For 7 crystals that contain sulfur, the minimum direct gaps were calculated with TASK in VASP, and the results are collected in the table. Before these calculations, the structures were relaxed with a different method, r2SCAN+rVV10. Mean atomic masses are given for reference. They follow from the chemical formulas and are not results of the calculations.

| crystal | structure | minimum direct gap (eV) | mean atomic mass (u) |
|---|---|---|---|
| Bi2Te2S | R-3m | 1.080 | 141 |
| W4Te5S3 | Cm | 1.203 | 122 |
| W2Te2SeS | P3m1 | 0.180 | 122 |
| PbS | rock salt | 1.440 | 120 |
| PbS | P4/nmm | 1.697 | 120 |
| SnS | Cmcm | 1.593 | 75 |
| ZnS | rock salt | 3.576 | 49 |

There is a tendency for the mean atomic mass to be lower where the minimum direct gap is larger. The trend does not hold everywhere. Compared with W2Te2SeS, Bi2Te2S has a larger minimum direct gap (1.080 eV against 0.180 eV), but its mean atomic mass is higher (141 u against 122 u). A mean minimum direct gap of 0.821 eV is found for the 3 crystals that contain tellurium, against 2.077 eV for all other entries. The minimum direct gap ranges from 0.180 eV for W2Te2SeS to 3.576 eV for ZnS.